# Calculated maximum atomic spin moments for crystals of space group P6/mmm

This table holds calculated maximum atomic spin moments for 8 crystals of space group P6/mmm. The method was rSCAN, and the program was VASP 6.6.1. The mean atomic mass column follows directly from each formula.

<table>
<tr><th>crystal</th><th>mean atomic mass (u)</th><th>max. spin moment of an atom (μB)</th></tr>
<tr><td>FePdSn2</td><td>99.9</td><td>2.698</td></tr>
<tr><td>FeSb</td><td>88.8</td><td>2.711</td></tr>
<tr><td>FeNiSn2</td><td>88.0</td><td>2.534</td></tr>
<tr><td>FeSn</td><td>87.3</td><td>2.538</td></tr>
<tr><td>YNi3Rh2</td><td>78.5</td><td>0.564</td></tr>
<tr><td>LaCo5</td><td>72.3</td><td>1.770</td></tr>
<tr><td>YNi5</td><td>63.7</td><td>0.435</td></tr>
<tr><td>LaFe3Si2</td><td>60.4</td><td>2.343</td></tr>
</table>

Crystals with a larger maximum atomic spin moment mostly have a higher mean atomic mass as well. The tendency fails for LaFe3Si2 and YNi3Rh2: maximum atomic spin moment 2.343 μB against 0.564 μB, mean atomic mass 60.4 u against 78.5 u. The crystal with the larger maximum atomic spin moment, LaFe3Si2, has the lower mean atomic mass. Maximum atomic spin moment ranges from 0.435 μB for YNi5 to 2.711 μB for FeSb. Mean maximum atomic spin moment: 2.565 μB for the 5 crystals that contain iron, 0.923 μB for the others.